# Computed band gaps for a set of crystals that contain magnesium

For 12 crystals that contain magnesium, the band gaps were calculated with TASK in VASP. The results follow. All structures had been relaxed with r2SCAN before these calculations. The column of mean atomic mass derives from composition alone.

| crystal | structure | mean atomic mass (u) | band gap (eV) |
|---|---|---|---|
| MgCdPb2Sb4 | I-4 | 129.8 | 0.000 |
| MgAg3 | P6_3/mmc | 87.0 | 0.000 |
| BaMg2Sb2 | I4/mmm | 85.9 | 1.313 |
| MgCd2Se3 | Cc | 81.0 | 2.825 |
| SrMg2Sb2 | P-3m1 | 76.0 | 2.078 |
| BaMg2As2 | I4/mmm | 67.2 | 1.554 |
| MgHfO3 | R-3 | 50.2 | 6.566 |
| BaMg2P2 | I4/mmm | 49.6 | 1.644 |
| Mg2Ge | P-62m | 40.4 | 0.000 |
| Mg2Ge | Pnma | 40.4 | 0.000 |
| Mg2C | antifluorite | 20.2 | 1.349 |
| MgO | CsCl type | 20.2 | 5.126 |

Replacing one element by the next member of its group lowers the band gap at each step: BaMg2P2 1.644 eV, BaMg2As2 1.554 eV, BaMg2Sb2 1.313 eV. The band gap and the mean atomic mass show no evident connection here.